Crystals that contain fluorine, effective electron mass, band gap and volume per atom

For 10 crystals that contain fluorine I ran PBE calculations in GPAW to get the effective electron mass, band gap and volume per atom. The values are in the table.

| crystal | electron mass (mₑ) | band gap (eV) | volume per atom (Å³) |
|---|---|---|---|
| Cs3Br2F (P-6m2) | 0.419 | 4.2 | 42.51 |
| Cd3Br4F2 (I4/mmm) | 0.266 | 1.7 | 31.29 |
| Cs2Tl2Cl3F3 (R3m) | 0.659 | 2.2 | 29.05 |
| Ba3CaCl4F4 (I4mm) | 0.621 | 5.4 | 22.97 |
| Cs2NaLaF6 (Fm-3m) | 0.475 | 6.6 | 20.92 |
| Sr2ClF3 (R3m) | 0.500 | 5.8 | 20.72 |
| CdPbF4 (P4/mmm) | 0.489 | 2.9 | 15.64 |
| HfNF (Pmn2_1) | 0.882 | 2.8 | 14.00 |
| Na3HF2 (C2/m) | 1.022 | 4.2 | 13.26 |
| NiF2 (P4_2/mnm) | 2.140 | 1.3 | 11.50 |

- Where the volume per atom is larger, the effective electron mass is usually smaller. The rule is not strict.
- Cs2Tl2Cl3F3 and CdPbF4 do not fit the trend: volume per atom 29.05 Å³ against 15.64 Å³, yet effective electron mass 0.659 mₑ against 0.489 mₑ, so the effective electron mass of Cs2Tl2Cl3F3 is larger.
- NiF2 has the largest effective electron mass in the table (2.140 mₑ), and Cd3Br4F2 has the smallest effective electron mass (0.266 mₑ).